For 10 crystals of three elements, the table gives the volume per atom and formation energy, all calculated in VASP 6.6.1 at the PBEsol level.

| crystal | structure | volume per atom (Å³) | formation energy (eV/atom) |
|---|---|---|---|
| Na6CS | P-6m2 | 21.155 | 0.152 |
| AgAu2Bi | P-6m2 | 22.356 | 0.080 |
| ZrTaC | R3m | 15.080 | -0.585 |
| BaInSb | I4_1md | 34.917 | -0.611 |
| ZnBe3Se4 | P3m1 | 18.274 | -0.731 |
| Gd2SiGe | Amm2 | 22.061 | -0.895 |
| LiCuO | I4/mmm | 11.203 | -1.228 |
| Hf5C5O2 | C2/m | 11.791 | -1.357 |
| YGaO3 | R32 | 11.991 | -2.689 |
| Sr2Zr7O16 | R-3 | 12.596 | -3.514 |

In most cases, the crystals with a larger volume per atom also show a higher formation energy. Compare BaInSb with Na6CS. Although the volume per atom of BaInSb is larger (34.917 Å³ against 21.155 Å³), its formation energy is lower, at -0.611 eV/atom against 0.152 eV/atom. Among these, Na6CS has the highest formation energy (0.152 eV/atom) and Sr2Zr7O16 has the lowest formation energy (-3.514 eV/atom).